The table lists the calculated Poisson's ratio, elastic constant C13, elastic constant C12 and volume per atom of 10 crystals that contain germanium, obtained at the r2SCAN level with VASP 6.6.1.

\begin{tabular}{lrrrrr}
\hline
crystal & structure & Poisson's ratio & C13 (GPa) & C12 (GPa) & volume per atom (Å³) \\
\hline
Ca6SiGeO2 & P4/mmm & 0.1689 & 27 & 26.93 & 20.9 \\
Sr6SiGeO2 & P4/mmm & 0.1829 & 22 & 22.20 & 25.7 \\
Si2Ge & I-4m2 & 0.1993 & 55 & 25.47 & 20.9 \\
GeSnTe2 & P4/mmm & 0.2016 & 0 & 51.45 & 29.6 \\
Ge3Sn & P-4m2 & 0.2180 & 40 & 20.10 & 25.8 \\
GeSn & wurtzite & 0.2417 & 22 & 33.67 & 28.7 \\
CuGePF & P4/mmm & 0.2552 & 54 & 32.76 & 14.6 \\
GeSnO4 & P-42\_1m & 0.2751 & 160 & 177.15 & 10.7 \\
HfTaGe2 & P4/mmm & 0.2899 & 45 & 150.32 & 18.7 \\
ZrSiGeSnO8 & I-4m2 & 0.3050 & 147 & 66.24 & 11.3 \\
\hline
\end{tabular}

At one end of the range was GeSnO4, with an elastic constant C12 of 177.15 GPa. At the other was Ge3Sn, with 20.10 GPa. The elastic constant C12 and the Poisson's ratio tended to go up together in this table.

A counterexample came from Ca6SiGeO2 and Ge3Sn: with 26.93 GPa the elastic constant C12 of Ca6SiGeO2 was higher than the 20.10 GPa of Ge3Sn, but its Poisson's ratio of 0.1689 was lower than 0.2180. The expected order also failed to hold for GeSnTe2 and CuGePF. It was GeSnTe2 that had the higher elastic constant C12, 51.45 GPa against 32.76 GPa, but the Poisson's ratio of GeSnTe2 was lower, 0.2016 against 0.2552 for CuGePF.